Here is a table of 7 point defects in crystals that contain nitrogen with their maximum atomic spin moment and gap between filled and empty levels, all calculated with mBJ in VASP. Before these calculations, the structures had been relaxed with a different method, LDA.

| crystal | crystal structure | defect | max. spin moment of an atom (μB) | gap between filled and empty levels (eV) |
|---|---|---|---|---|
| Si2GeN4 | Pm | Ge vacancy (site 2 of 2), cell of 27 atoms | 0.63 | 0.6 |
| Al5GaN6 | Cm | Al vacancy (site 5 of 5), cell of 35 atoms | 0.51 | 0.9 |
| HfSi2N4 | Pm | 25% Ga | 0.48 | 0.0 |
| ScAlInN3 | P3m1 | Al vacancy, cell of 23 atoms | 0.46 | 0.0 |
| ScAl5N6 | R3 | N vacancy (site 2 of 4), cell of 23 atoms | 0.31 | 0.5 |
| Si3N4 | P31c | Sb-doped, cell of 28 atoms | 0.24 | 1.0 |
| Si3Ge3N8 | R3 | Sb-doped, cell of 28 atoms | 0.21 | 0.6 |

Comparing the gap between filled and empty levels with the maximum atomic spin moment across the table, no obvious trend shows up. Looking at the maximum atomic spin moment, the range runs from 0.21 μB for Sb-doped Si3Ge3N8 up to 0.63 μB for the Ge vacancy in Si2GeN4.